**A table of distance to the site's neighbours, maximum gap near the Fermi level and change in volume per atom for oxygen-doped crystals**

Below are the distance to the site's neighbours, maximum gap near the Fermi level and change in volume per atom of 18 oxygen-doped crystals. None of these numbers comes from experiment. They were all calculated in the unnamed code at the r2SCAN level.

| crystal | crystal structure | defect | mean distance to neighbours (Å) | max. gap near the Fermi level (eV) | change in volume (%) |
|---|---|---|---|---|---|
| Si3N4 | P6_3/m | O-doped, cell of 42 atoms | 1.80 | 4.73 | 0.4 |
| MgZnSi2N4 | P2_1 | O-doped, cell of 32 atoms | 1.71 | 3.42 | 1.6 |
| Ca2NCl | R-3m | O-doped, cell of 28 atoms | 2.47 | 2.64 | -1.4 |
| ZnAg2SiS4 | Pc | O-doped, cell of 32 atoms | 2.29 | 2.17 | -1.6 |
| YAl2N3 | P2_1/m | O-doped, cell of 24 atoms | 2.28 | 1.96 | -1.2 |
| Si2Ge3SnN8 | Pm | O-doped, cell of 28 atoms | 1.92 | 1.88 | 1.8 |
| AlGa4InN6 | Cm | O-doped, cell of 36 atoms | 2.03 | 1.85 | 0.8 |
| Ge3N4 | I-43d | O-doped, cell of 28 atoms | 1.93 | 1.81 | 1.9 |
| ScInN2 | Pmn2_1 | O-doped, cell of 32 atoms | 2.17 | 1.70 | 0.7 |
| SiC | zinc blende | O-doped, cell of 54 atoms | 2.01 | 1.64 | -0.2 |
| Sc3Ga2InN6 | P3m1 | O-doped, cell of 48 atoms | 2.26 | 1.47 | 0.1 |
| C | diamond | O-doped, cell of 54 atoms | 1.72 | 1.37 | 1.3 |
| Sc4InN5 | C2/m | O-doped, cell of 30 atoms | 2.30 | 1.27 | -0.2 |
| YN | P6_3/mmc | O-doped, cell of 48 atoms | 2.40 | 1.18 | -0.3 |
| Sr6AlGaN6 | P-6 | O-doped, cell of 28 atoms | 1.93 | 0.67 | 0.3 |
| YSc2N3 | Cmcm | O-doped, cell of 24 atoms | 2.35 | 0.43 | -0.5 |
| Sn3N4 | P31c | O-doped, cell of 28 atoms | 2.09 | 0.39 | 1.4 |
| In7As4P3 | R3 | O-doped, cell of 28 atoms | 2.30 | 0.25 | -2.4 |

For O-doped Ge3N4 the change in volume per atom is 1.9 %. No crystal in the table goes above that. For O-doped In7As4P3 it is -2.4 %, and none goes below. Now compare change in volume per atom and distance to the site's neighbours. Crystals with a larger change in volume per atom mostly have a smaller distance to the site's neighbours. This is a tendency, not a strict rule. The trend does not hold for every pair. Compare O-doped YN with O-doped ZnAg2SiS4. The change in volume per atom of O-doped YN is -0.3 %, that of O-doped ZnAg2SiS4 is -1.6 %. But the distance to the site's neighbours of O-doped YN is larger, at 2.40 Å against 2.29 Å. In this table, 14 crystals contain nitrogen. Their mean change in volume per atom is 0.4 %. The remaining crystals average -0.7 %.